The data set covers 6 crystals of space group P6_3/mmc. For each of them the magnetocrystalline anisotropy energy and lattice parameter a were calculated in the unnamed code with LDA, and the results are listed in the table.

```
crystal  magnetic anisotropy, positive for an easy axis (meV/atom)  a (Å)
MnNiSi                                                      0.0265  3.863
Mn3Ge                                                      -0.1178  5.017
MnRuGe                                                     -0.0138  4.196
Mn3Sn                                                      -0.1394  5.317
MnNiGe                                                      0.0214  3.957
MnCoGe                                                     -0.0136  3.975
```

The crystal that ranks first by magnetocrystalline anisotropy energy ranks last by lattice parameter a, and the same reversal holds for every other position in the table.